### Results for crystals of space group P3m1 that contain sulfur: net spin moments per atom

Using the unnamed code at the HSE06 level, we calculated the net spin moments per atom of 11 crystals of space group P3m1 that contain sulfur. The results are tabulated below. All structures were first relaxed with rVV10 and then used unchanged in the calculations. The mean atomic mass column is taken from the formula rather than from the calculations.

| crystal | net moment per atom (μB) | mean atomic mass (u) |
|---|---|---|
| Re2TeSeS2 | 0.22 | 107.2 |
| VWTe2S2 | 0.21 | 92.4 |
| ReMoSe3S | 0.17 | 91.9 |
| V3WTe4S4 | 0.28 | 81.3 |
| ReSnSeS3 | 0.50 | 80.0 |
| VTeS | 0.47 | 70.2 |
| VMoSe3S | 0.17 | 69.3 |
| VWSeS3 | 0.17 | 68.3 |
| Ti2MnSe2S4 | 0.33 | 48.5 |
| Ti2CrSe2S4 | 0.25 | 48.2 |
| Ti2VSe2S4 | 0.12 | 48.1 |

At 0.50 μB, the net spin moment per atom of ReSnSeS3 is the largest in the set. At the other end, Ti2VSe2S4 has a net spin moment per atom of 0.12 μB. Within this set, knowing the net spin moment per atom of a crystal says little about its mean atomic mass.